A table of electron affinity, ionisation energy and band gap for films with (0001) faces that contain oxygen

For 6 films with (0001) faces that contain oxygen, the electron affinity, ionisation energy and band gap were calculated with r2SCAN using GPAW 26.7.0, and the results are collected in the following table. Prior to the calculations reported here, each structure was relaxed with PBEsol.

```
crystal,crystal structure,film,electron affinity (eV),ionisation energy (eV),band gap (eV)
SiO2(0001),P3_221,9.1 Å,4.29,8.70,4.413
Ga2O3(0001),R-3c,9.0 Å,3.66,7.30,3.643
Y3GaO6(0001),–,"10 Å, Ga at the surface",2.18,6.68,4.496
GeO2(0001),P3_221,11.4 Å,4.71,8.74,4.031
Al8In2O15(0001),–,"11 Å, In at the surface",2.15,4.69,2.536
Lu2O3(0001),P-3m1,11.4 Å,2.45,6.73,4.280
```

At one end of the range lies GeO2(0001), with an ionisation energy of 8.74 eV. At the other lies Al8In2O15(0001), with 4.69 eV. Without exception, ranking these crystals by ionisation energy gives the same sequence as ranking them by electron affinity.